### Calculated density of states near the Fermi level, mean nearest-neighbour distance, degree of spin polarisation near the Fermi level and net spin moment per atom, crystals of four elements

Below are density of states near the Fermi level, mean nearest-neighbour distance, degree of spin polarisation near the Fermi level and net spin moment per atom for 11 crystals of four elements. All numbers come from our own PBE calculations in VASP 6.6.1.

| crystal | structure | DOS within 0.2 eV of the Fermi level (states/eV per atom) | mean nearest-neighbour distance (Å) | degree of spin polarisation (%) | net moment per atom (μB) |
|---|---|---|---|---|---|
| LiCe2ZnIn2 | P-6m2 | 1.81 | 2.89 | 64.5 | 0.284 |
| Co2Ni2PdPt3 | Pmm2 | 1.40 | 2.61 | 66.8 | 0.858 |
| Co3Ni3RuGe | R3 | 1.27 | 2.40 | 37.8 | 0.849 |
| V2CuAuTe4 | P-6m2 | 0.90 | 2.58 | 91.3 | 0.518 |
| HfFeCo3Ni3 | P4mm | 0.80 | 2.50 | 60.6 | 0.972 |
| MnFe3Ni2Pd2 | P4mm | 0.78 | 2.58 | 59.0 | 1.763 |
| MnFeNi5Pd | Amm2 | 0.71 | 2.50 | 46.0 | 1.220 |
| YFeAsS | P4/nmm | 0.57 | 2.53 | 52.3 | 0.466 |
| CdCu2SnO4 | P-3m1 | 0.45 | 1.93 | 43.9 | 0.080 |
| BaRu2PbO6 | I-42m | 0.44 | 2.15 | 24.5 | 0.377 |
| Ta2CrRuN4 | P3m1 | 0.44 | 1.94 | 11.9 | 0.197 |

The mean nearest-neighbour distance and the density of states near the Fermi level tend to rise together here: a larger mean nearest-neighbour distance usually comes with a higher density of states near the Fermi level. Not every pair follows the pattern. For MnFe3Ni2Pd2 and Co3Ni3RuGe, the mean nearest-neighbour distances are 2.58 Å and 2.40 Å, so MnFe3Ni2Pd2 has the larger mean nearest-neighbour distance, yet the densities of states near the Fermi level are 0.78 states/eV per atom and 1.27 states/eV per atom, and the density of states near the Fermi level of MnFe3Ni2Pd2 is the lower one. A close match in mean nearest-neighbour distance (2.61 Å for Co2Ni2PdPt3, 2.58 Å for MnFe3Ni2Pd2) goes with a clear difference in density of states near the Fermi level (1.40 states/eV per atom against 0.78 states/eV per atom).